### Calculated Young's modulus, maximum zone-centre phonon frequency without LO shift, elastic constant C12 and elastic constant C44 for crystals that contain copper

For 9 crystals that contain copper we have calculated the Young's modulus, maximum zone-centre phonon frequency without LO shift, elastic constant C12 and elastic constant C44 with PW91, using SIESTA 5.4.2, and the results are collected in the following table.

| crystal | structure | Young's modulus (GPa) | max. phonon at Γ, no LO shift (cm⁻¹) | C12 (GPa) | C44 (GPa) |
|---|---|---|---|---|---|
| Na3CuBr4 | P-43m | 3 | 174 | 21.1 | 0.58 |
| Na3CuI4 | P-43m | 6 | 173 | 17.1 | 2.56 |
| Na3CuCl4 | P-43m | 8 | 215 | 25.1 | 4.13 |
| ZrCu | CsCl type | 85 | 164 | 117.4 | 50.35 |
| CuPd | CsCl type | 115 | 207 | 147.9 | 95.90 |
| Cu3Pd | Cu3Au type | 134 | 240 | 143.3 | 77.77 |
| Cu3Pt | Cu3Au type | 136 | 228 | 142.4 | 73.36 |
| NiCu3 | Cu3Au type | 140 | 285 | 147.9 | 97.72 |
| Ta2Cu | P4/mmm | 140 | 238 | 141.3 | 44.35 |

The maximum zone-centre phonon frequency without LO shift ranges from 164 cm⁻¹ for ZrCu up to 285 cm⁻¹ for NiCu3. In most cases, a crystal with a higher Young's modulus also has a higher maximum zone-centre phonon frequency without LO shift, though this should be read as a tendency rather than a strict rule. Looking closely, ZrCu and Na3CuBr4 do not fit the pattern. The Young's modulus is 85 GPa for ZrCu and 3 GPa for Na3CuBr4, while the maximum zone-centre phonon frequency without LO shift is 164 cm⁻¹ for ZrCu and 174 cm⁻¹ for Na3CuBr4, so the maximum zone-centre phonon frequency without LO shift of ZrCu is lower. For the 3 crystals that contain sodium, the mean maximum zone-centre phonon frequency without LO shift is 187 cm⁻¹, and for all the others it is 227 cm⁻¹.